# Crystals of space group P4/mmm: density, formation energy and mean nearest-neighbour distance

We calculated density, formation energy and mean nearest-neighbour distance for 7 crystals of space group P4/mmm with r2SCAN, using the unnamed code, and put the results in the table below.

```
crystal    density (g/cm³)  formation energy (eV/atom)  mean nearest-neighbour distance (Å)
Al3Cu2Ag              6.15                       -0.10                               2.6151
TiTaAl5Mo             6.07                       -0.29                               2.7639
Cs2AuPI6              5.32                       -0.86                               3.0622
K2CuCl4               2.30                       -1.61                               2.5490
ZrHfCd2O6             7.19                       -2.41                               2.2071
Mg2ScTaO6             4.93                       -2.72                               2.0685
Ba2YNbO6              6.00                       -3.27                               2.2181
```

There's a general trend here: the higher the formation energy, the larger the mean nearest-neighbour distance, more or less. It doesn't hold for Al3Cu2Ag compared with Cs2AuPI6. Its formation energy is higher (-0.10 eV/atom against -0.86 eV/atom), yet its mean nearest-neighbour distance, at 2.6151 Å, is smaller than that of Cs2AuPI6, at 3.0622 Å. Of all the crystals listed, Cs2AuPI6 comes out with the largest mean nearest-neighbour distance, 3.0622 Å, while Mg2ScTaO6 has the smallest, 2.0685 Å.